Computed change in volume per atom and maximum atomic spin moment for point defects in crystals that contain ruthenium

Below are PBEsol values of change in volume per atom and maximum atomic spin moment for 11 point defects in crystals that contain ruthenium, all calculated with VASP.

```
crystal    crystal structure                      defect  change in volume (%)  max. spin moment of an atom (μB)
AlRu               CsCl type                      25% Gd                  15.4                               6.8
CoNiRu2                 Pmmm                      25% Fe                  -2.6                               2.3
IrRu                 WC type                    8.33% Fe                  -0.6                               2.3
Co3Rh3Ru2               P3m1                    8.33% Zn                  -0.2                               1.7
Al2CoRu                 R-3m  Fe-doped, cell of 32 atoms                   0.3                               1.6
ZrRuPb2O6               I4mm                     4.17% N                   0.2                               1.4
RuAs2                   Pnnm  Mn-doped, cell of 24 atoms                  -0.8                               1.2
Y2CoRu3                 R-3m                    12.5% Hf                  -1.2                               0.7
RuSb2                   Pnnm  Co-doped, cell of 24 atoms                  -0.6                               0.7
Co3RuSi4                  R3                    6.25% Al                   0.5                               0.3
Sr2TiRuO6             P4/mmm                     8.33% N                   0.3                               0.0
```

The table shows no clear relation between maximum atomic spin moment and change in volume per atom.